### Table of mean nearest-neighbour distance and band gap for crystals that contain oxygen

Using rev-vdW-DF2 in VASP, we calculate the mean nearest-neighbour distance and band gap for each of 19 crystals that contain oxygen. The table shows the values.

| crystal | structure | mean nearest-neighbour distance (Å) | band gap (eV) |
|---|---|---|---|
| H2O | C222_1 | 1.077 | 4.96 |
| MgGa2SiO6 | P-6m2 | 1.830 | 0.64 |
| Cu2GeSnO6 | Pmm2 | 1.898 | 0.00 |
| LiInO | Pma2 | 1.972 | 0.00 |
| InCuO | Pma2 | 1.974 | 0.00 |
| GeSnO2 | Pmc2_1 | 1.988 | 0.74 |
| MgGe3O4 | Amm2 | 1.991 | 1.24 |
| ZnSnO2 | Aem2 | 1.995 | 1.71 |
| Ni3CuO4 | I4/mmm | 2.007 | 0.00 |
| MgZn3O4 | Cm | 2.015 | 0.00 |
| Mg2ZnSnO5 | P3m1 | 2.023 | 0.95 |
| ZnSnO2 | P-6m2 | 2.045 | 0.00 |
| PtO2 | P-3m1 | 2.047 | 1.23 |
| Sn2O3 | R-3 | 2.105 | 2.44 |
| Ge2BiSbO5 | P3m1 | 2.147 | 0.00 |
| CdO | wurtzite | 2.210 | 0.00 |
| Ni2SBr2O | Pmm2 | 2.213 | 0.00 |
| LaYO3 | P3m1 | 2.325 | 3.99 |
| Sn6O | P-31m | 2.486 | 0.00 |

H2O gives the smallest mean nearest-neighbour distance we find in this table, 1.077 Å, while Sn6O gives the largest mean nearest-neighbour distance, 2.486 Å. For these crystals, the band gap tells us little about the mean nearest-neighbour distance: the two show no clear relation.